Results for films with (001) faces: surface energy, work function and mean nearest-neighbour distance

The table lists the surface energy, work function and mean nearest-neighbour distance of 14 films with (001) faces, calculated with LDA in GPAW 26.7.0.

| crystal | crystal structure | film | surface energy (J/m²) | work function (eV) | mean nearest-neighbour distance (Å) |
|---|---|---|---|---|---|
| Ta3Nb2(001) | C2/m | 5.1 Å | 2.811 | 4.092 | 2.686 |
| SnSe(001) | rock salt | 14.9 Å | 0.333 | 4.193 | 2.820 |
| Si(001) | I4_1/amd | 4.0 Å | 1.059 | 4.243 | 2.384 |
| NbSi2(001) | I4/mmm | 16.3 Å | 1.961 | 4.370 | 2.575 |
| ScSb(001) | rock salt | 11.5 Å | 0.721 | 4.501 | 2.834 |
| MoSi2(001) | I4/mmm | 7.8 Å | 2.624 | 4.595 | 2.508 |
| RuGe(001) | P2_13 | 9.6 Å | 2.018 | 4.873 | 2.435 |
| SiC(001) | rock salt | 8.1 Å | 1.736 | 4.874 | 2.008 |
| Ga2Cu(001) | P4/mmm | 17.3 Å | 1.186 | 4.934 | 2.537 |
| MnZnTe2(001) | Pnnm | 4.2 Å | 0.289 | 5.135 | 2.693 |
| CuSe2(001) | Pa-3 | 12.0 Å | 0.356 | 5.171 | 2.389 |
| Ru(001) | fcc | 9.4 Å | 3.654 | 5.214 | 2.585 |
| SeS(001) | P4/mmm | 16.5 Å | 0.259 | 5.694 | 2.591 |
| Pt(001) | fcc | 15.6 Å | 2.455 | 6.011 | 2.728 |

ScSb(001) shows the largest mean nearest-neighbour distance in the table (2.834 Å). The smallest mean nearest-neighbour distance belongs to SiC(001) (2.008 Å). The data give no clear connection between mean nearest-neighbour distance and surface energy. NbSi2(001) and SeS(001) have nearly the same mean nearest-neighbour distance (2.575 Å and 2.591 Å) but clearly different surface energy (1.961 J/m² and 0.259 J/m²).